**Volume per atom, band gap and density for a set of crystals of three elements**

We calculated the volume per atom, band gap and density of 10 crystals of three elements with PBE, using SIESTA 5.4.2, and collected the results in the table below. We list the mean atomic mass for reference. It is taken from the formula rather than computed.

```
crystal   structure  volume per atom (Å³)  band gap (eV)  mean atomic mass (u)  density (g/cm³)
Mg10CdPb      P-62m                  23.2           0.00                  46.9            3.358
Li2ZrF6       P-31m                  11.6           6.57                  24.3            3.472
Sc4N3F3          C2                  13.1           1.95                  27.9            3.528
ZrTiO4     I4_1/amd                  12.6           3.29                  33.8            4.463
Y3ScO6          R-3                  14.4           4.60                  40.8            4.708
GaInN2       Pmn2_1                  14.0           0.28                  53.1            6.297
AlAuS2         C2/m                  18.3           0.00                  72.0            6.539
CoNi2Rh        C2/m                  11.9           0.00                  69.8            9.736
AlCu2Pt       I-4m2                  13.4           0.00                  87.3           10.826
TiTaRe2        P4mm                  15.9           0.00                 150.3           15.709
```

There is a tendency for a larger band gap to come with a lower mean atomic mass, with some exceptions. One exception is Y3ScO6 compared with Sc4N3F3: Y3ScO6 has the larger band gap of the two (4.60 eV against 1.95 eV), yet its mean atomic mass is higher (40.8 u against 27.9 u).